Band gaps for a set of crystals of space group Pmm2

Calculations with rVV10 in VASP 6.6.1 provided the band gaps of 6 crystals of space group Pmm2, which are summarized in the table below. The crystal structures used here had been relaxed beforehand with PBE. The mean atomic mass listed in the table is not a calculated result. It follows directly from the chemical formula.

| crystal | band gap (eV) | mean atomic mass (u) |
|---|---|---|
| Hf4TiTa3Si8 | 0.00 | 95.6 |
| SiGe | 0.48 | 50.4 |
| Ti5Ta3Si8 | 0.00 | 62.9 |
| ZrTiPb2O6 | 2.34 | 64.9 |
| CoNiSn2 | 0.00 | 88.8 |
| Sr2ZrTiO6 | 2.53 | 41.0 |

The mean atomic mass and the band gap tend to move in opposite directions: a higher mean atomic mass usually comes with a smaller band gap. Not every pair follows the rule. For ZrTiPb2O6 the mean atomic mass is 64.9 u and for SiGe it is 50.4 u, yet the band gap of ZrTiPb2O6 (2.34 eV) is larger than that of SiGe (0.48 eV).